**The Fermi velocity and density of states near the Fermi level of crystals of two elements**

This table brings together 19 crystals of two elements and reports their Fermi velocity and density of states near the Fermi level, which we compute with WC in FLEUR. All calculations start from structures that r2SCAN had already relaxed. The calculations play no part in the mean atomic mass, which the formula already gives.

\begin{tabular}{lrrrr}
\hline
crystal & structure & mean Fermi velocity (×10⁵ m/s) & DOS within 0.2 eV of the Fermi level (states/eV per atom) & mean atomic mass (u) \\
\hline
Li3La & Fm-3m & 2.067 & 1.24 & 39.9 \\
ScAl & Fd-3m & 2.867 & 1.26 & 36.0 \\
TiHg & P4/nmm & 2.877 & 1.04 & 124.2 \\
FeB & Cmcm & 3.010 & 0.74 & 33.3 \\
NiS & NiAs type & 3.315 & 0.67 & 45.4 \\
VCu3 & P4/mmm & 3.638 & 0.74 & 60.4 \\
FeSi2 & fluorite & 4.203 & 0.86 & 37.3 \\
ScAg & CsCl type & 4.274 & 0.86 & 76.4 \\
Ta3Ru & P4/mmm & 5.161 & 0.46 & 161.0 \\
AlRh & CsCl type & 5.673 & 0.27 & 64.9 \\
NbB & Cmcm & 5.846 & 0.25 & 51.9 \\
NbW & Cmme & 6.080 & 0.66 & 138.4 \\
NbIr & P4/mmm & 6.239 & 0.81 & 142.6 \\
MgPt & CsCl type & 6.787 & 0.49 & 109.7 \\
WN & WC type & 7.141 & 0.51 & 98.9 \\
GaS & rock salt & 8.641 & 0.42 & 50.9 \\
Al2Ni & antifluorite & 8.935 & 0.43 & 37.6 \\
InTe & rock salt & 9.608 & 0.49 & 121.2 \\
Ga2Cu & P4/mmm & 11.233 & 0.26 & 67.7 \\
\hline
\end{tabular}

The Fermi velocity ranges from 2.067 ×10⁵ m/s for Li3La to 11.233 ×10⁵ m/s for Ga2Cu. Crystals with a higher density of states near the Fermi level tend to have a lower Fermi velocity. One exception involves InTe and NbB. Although InTe has the higher density of states near the Fermi level, with 0.49 states/eV per atom against 0.25 states/eV per atom, its Fermi velocity of 9.608 ×10⁵ m/s is higher than that of NbB, 5.846 ×10⁵ m/s. We also find the reverse behaviour for WN and AlRh: the density of states near the Fermi level of WN (0.51 states/eV per atom) is higher than that of AlRh (0.27 states/eV per atom), but the Fermi velocity of WN (7.141 ×10⁵ m/s) is higher than that of AlRh (5.673 ×10⁵ m/s).